**Calculated effective electron mass and minimum direct gap for crystals that contain vanadium**

We calculate the effective electron mass and minimum direct gap of 6 crystals that contain vanadium with PBE+U, running SIESTA, and collect the results in this table. The crystal structures come from an earlier relaxation with PBEsol. The formula alone fixes the mean atomic mass, so this column is not a calculated result.

```
crystal   structure  electron mass (mₑ)  minimum direct gap (eV)  mean atomic mass (u)
V2Zn2O7        C2/m                1.37                     2.42                  31.3
Li2TaVO6        R-3                0.65                     1.83                  34.2
VInO4        I4_1/a                1.11                     2.01                  38.3
LuVO4        I4_1/a                2.43                     2.87                  48.3
TaVO4        Cmc2_1                1.28                     2.66                  49.3
Ta3VO10        P4mm                0.39                     0.30                  53.8
```

The data show a tendency for the effective electron mass to follow the minimum direct gap, so crystals with a larger minimum direct gap mostly show a larger effective electron mass. Compare TaVO4 with V2Zn2O7: TaVO4 has a larger minimum direct gap (2.66 eV against 2.42 eV), and still its effective electron mass is smaller (1.28 mₑ against 1.37 mₑ).

LuVO4 has the largest minimum direct gap in the table, at 2.87 eV, and Ta3VO10 has the smallest, at 0.30 eV. The mean minimum direct gap is 1.60 eV among the 3 crystals that contain tantalum and 2.43 eV among the others.